The table lists surface energy and work function for 12 films with (100) faces that contain nitrogen, all calculated with PBE in Quantum ESPRESSO.

| crystal | crystal structure | film | surface energy (J/m²) | work function (eV) |
|---|---|---|---|---|
| Y2Sc3N5(100) | C2/m | 4.8 Å | 2.9 | 3.7 |
| TiNb3N4(100) | Imm2 | 5.9 Å | 2.6 | 4.0 |
| HfTiN(100) | Pmn2_1 | 7.9 Å | 2.4 | 3.2 |
| Hf4CN(100) | Cmmm | 7.6 Å | 2.4 | 3.7 |
| ZrTiN2(100) | Pmmn | 9.3 Å | 2.3 | 3.5 |
| WMo3N2(100) | Imm2 | 6.3 Å | 2.0 | 4.0 |
| Ti4CN(100) | C2/m | 13.4 Å | 2.0 | 3.8 |
| WMoN2(100) | Imm2 | 5.7 Å | 1.8 | 4.4 |
| FeCoN(100) | Pmn2_1 | 5.6 Å | 1.6 | 4.6 |
| Hf4N3(100) | I4/mmm | 11.3 Å | 1.5 | 2.9 |
| LaNiBN(100) | P4/nmm | 7.5 Å | 1.5 | 3.0 |
| AlCu2IN2(100) | I-4m2 | 5.7 Å | 0.6 | 5.0 |

In this table the surface energy and the work function show no clear relation. Looking at the surface energy alone, the range runs from 0.6 J/m² for AlCu2IN2(100) to 2.9 J/m² for Y2Sc3N5(100). On average, the surface energy is 2.3 J/m² for the 4 crystals that contain titanium and 1.8 J/m² for the others.